Results for crystals that contain manganese: minimum optical phonon frequency, elastic constant C12 and elastic constant C44

For each of 6 crystals that contain manganese, the table lists the minimum optical phonon frequency, elastic constant C12 and elastic constant C44. These are computed values, obtained with PET-OMat-S as implemented in UPET 0.3.1.

\begin{tabular}{lrrrr}
\hline
crystal & structure & min. optical phonon at Γ (cm⁻¹) & C12 (GPa) & C44 (GPa) \\
\hline
Mn2CdPdSb2 & R3m & 23.1 & 52 & 7 \\
MnAlCoSn & F-43m & 100.2 & 116 & 22 \\
Mn6AlAgC2 & P4/mmm & 111.4 & 75 & 65 \\
MnFe2CoNi8 & P4mm & 111.8 & 140 & 133 \\
MnFe4Ni2 & R-3m & 130.0 & 113 & 44 \\
TiMn2Mo & Heusler & 217.3 & 124 & 79 \\
\hline
\end{tabular}

As a rule, the elastic constant C44 is higher where the minimum optical phonon frequency is higher, though the rule is not strict. The tendency does not hold for MnFe4Ni2 and Mn6AlAgC2. With 130.0 cm⁻¹ against 111.4 cm⁻¹, MnFe4Ni2 has the higher minimum optical phonon frequency, but with 44 GPa against 65 GPa, its elastic constant C44 is lower. No crystal in the table exceeds the minimum optical phonon frequency of TiMn2Mo, which is 217.3 cm⁻¹, and none falls below that of Mn2CdPdSb2, which is 23.1 cm⁻¹.